Crystals that contain selenium: Young's modulus, transverse speed of sound, effective hole mass and elastic constant C33

Below are r2SCAN results for 9 crystals that contain selenium. The calculations were run in the unnamed code and give the Young's modulus, transverse speed of sound, effective hole mass and elastic constant C33 of each crystal.

| crystal | structure | Young's modulus (GPa) | transverse speed of sound (km/s) | hole mass (mₑ) | C33 (GPa) |
|---|---|---|---|---|---|
| ZnBe3SeS3 | R3m | 131 | 4.0 | 0.46 | 193.4 |
| Be3CdSeS3 | R3m | 107 | 3.4 | 0.51 | 192.9 |
| Ga4GeSb2Se | I-42m | 85 | 2.5 | 0.07 | 88.7 |
| Zn4TeSe3 | P3m1 | 72 | 2.3 | 0.31 | 119.3 |
| MgZnSe2 | P3m1 | 57 | 2.3 | 0.41 | 101.0 |
| MgGa2Se4 | I-4 | 54 | 2.2 | 0.94 | 55.9 |
| MnInAsSe | R3m | 57 | 2.1 | 0.13 | 87.5 |
| Zn3CdTe3Se | P3m1 | 55 | 1.9 | 0.31 | 98.8 |
| ZnCd5Se3S3 | P3m1 | 48 | 1.9 | 0.38 | 96.5 |

Of all crystals listed, ZnBe3SeS3 has the highest Young's modulus (131 GPa). ZnCd5Se3S3 has the lowest Young's modulus (48 GPa). In this table, transverse speed of sound and Young's modulus mostly rise together. A few crystals may depart from this. The trend does not hold for MgGa2Se4 and MnInAsSe. MgGa2Se4 has a higher transverse speed of sound than MnInAsSe (2.2 km/s and 2.1 km/s). Its Young's modulus of 54 GPa is still lower than the 57 GPa of MnInAsSe.